In the following table I have gathered the mean nearest-neighbour distance, density, maximum zone-centre phonon frequency without LO shift and density of states near the Fermi level of 10 crystals of three elements, which were obtained from PBE calculations carried out in the unnamed plane-wave code.

```
crystal   structure  mean nearest-neighbour distance (Å)  density (g/cm³)  max. phonon at Γ, no LO shift (cm⁻¹)  DOS within 0.2 eV of the Fermi level (states/eV per atom)
ZnIn2Ag     Heusler                                3.057              7.6                                    90                                                      0.403
ZnCu2Ag     Heusler                                2.634              8.9                                   187                                                      0.298
Cd3TeS2       P-3m1                                2.814              6.3                                   227                                                      0.185
ZrCuSi2      P4/nmm                                2.554              5.6                                   349                                                      0.411
CePd2P2      I4/mmm                                2.519              8.1                                   399                                                      1.206
Si2SnPb5       P3m1                                2.755              6.9                                   408                                                      0.272
LiZnPt2      P4/mmm                                2.600             14.0                                   442                                                      0.246
TiTaN2     I4_1/amd                                2.149             10.4                                   569                                                      0.440
HfRuN2        P-6m2                                2.228             11.5                                   579                                                      0.716
Nb2SnC     P6_3/mmc                                2.403              8.2                                   625                                                      0.437
```

The two ends of the range of density of states near the Fermi level are CePd2P2, with the highest density of states near the Fermi level of 1.206 states/eV per atom, and Cd3TeS2, with the lowest density of states near the Fermi level of 0.185 states/eV per atom. Crystals with a higher density of states near the Fermi level tend to have a smaller mean nearest-neighbour distance, although this is a general tendency and not a strict rule. Not all crystals fit this pattern, as the case of ZnIn2Ag and LiZnPt2 shows: the density of states near the Fermi level of ZnIn2Ag is higher (0.403 states/eV per atom against 0.246 states/eV per atom), while its mean nearest-neighbour distance is larger (3.057 Å against 2.600 Å). The same kind of deviation also appears for CePd2P2 and TiTaN2. Although CePd2P2 has the higher density of states near the Fermi level, with 1.206 states/eV per atom compared to 0.440 states/eV per atom for TiTaN2, its mean nearest-neighbour distance is larger, at 2.519 Å against 2.149 Å.